For 13 crystals that contain platinum, we calculate the band gaps with HSE06, running the calculations in VASP, and collect the results in the table below. We take the structures as relaxed with r2SCAN+rVV10 and do not relax them again. The formula alone fixes the mean atomic mass, so this column is not a computed result.

```
crystal      structure  mean atomic mass (u)  band gap (eV)
TiPt2S6          P-31m                 70.04           1.66
PtSn3SeS7         P3m1                 71.22           1.37
PtO2         CdI2 type                 75.69           2.89
PtS2            P6_3mc                 86.40           1.55
PtS2         CdI2 type                 86.40           1.20
PtSnSe4           C2/m                104.95           0.86
TaPt2Se4S2        P3m1                105.68           0.00
HfPt2SnSe8        P2/m                109.93           0.84
HfPtSe4           C2/m                114.91           0.55
Pt2MoTe3Se3       P3m1                122.87           0.00
TaPt2Te3Se3       P3m1                132.31           0.00
PtTeSe           P-3m1                133.88           0.00
PtTe2        CdI2 type                150.09           0.00
```

Split the table in two: 4 crystals contain tellurium and average a band gap of 0.00 eV, and the remaining ones average 1.21 eV. The table shows an opposing tendency: a higher mean atomic mass usually goes with a smaller band gap. The trend does not hold for HfPtSe4 and TaPt2Se4S2. The mean atomic mass of HfPtSe4 (114.91 u) exceeds that of TaPt2Se4S2 (105.68 u), while the band gap of HfPtSe4 (0.55 eV) is larger than the 0.00 eV of TaPt2Se4S2.